The table below holds calculated values of Young's modulus and mean nearest-neighbour distance for 10 crystals that contain magnesium. All of them come from PET-OMAD-S runs in UPET.

| crystal | structure | Young's modulus (GPa) | mean nearest-neighbour distance (Å) |
|---|---|---|---|
| MgSiO3 | R-3 | 308.87 | 1.8182 |
| Mg2Be4PN3 | Cm | 204.22 | 1.8568 |
| Mg6SiTe2C | Fm-3m | 71.13 | 2.4485 |
| Mg3Se2S | Imm2 | 35.69 | 2.4906 |
| Mg6SbAsP2 | C2/m | 75.03 | 2.6057 |
| Mg2TeSe | P-4m2 | 29.91 | 2.6415 |
| MgSc2AlAg4 | P4/nmm | 80.45 | 2.8264 |
| Mg6GaSb | P-6m2 | 37.15 | 3.0702 |
| Na8MgIn3Pb4 | P-6m2 | 22.10 | 3.1607 |
| CsMgBi | P4/nmm | 26.09 | 3.2760 |

The mean nearest-neighbour distance ranges from 1.8182 Å for MgSiO3 to 3.2760 Å for CsMgBi. The mean nearest-neighbour distance and the Young's modulus largely move in opposite directions. MgSc2AlAg4 breaks the pattern relative to Mg3Se2S. Its mean nearest-neighbour distance is larger (2.8264 Å against 2.4906 Å), and still its Young's modulus is higher (80.45 GPa against 35.69 GPa). These results say nothing about whether every crystal here can actually be made. Some are known only from calculations.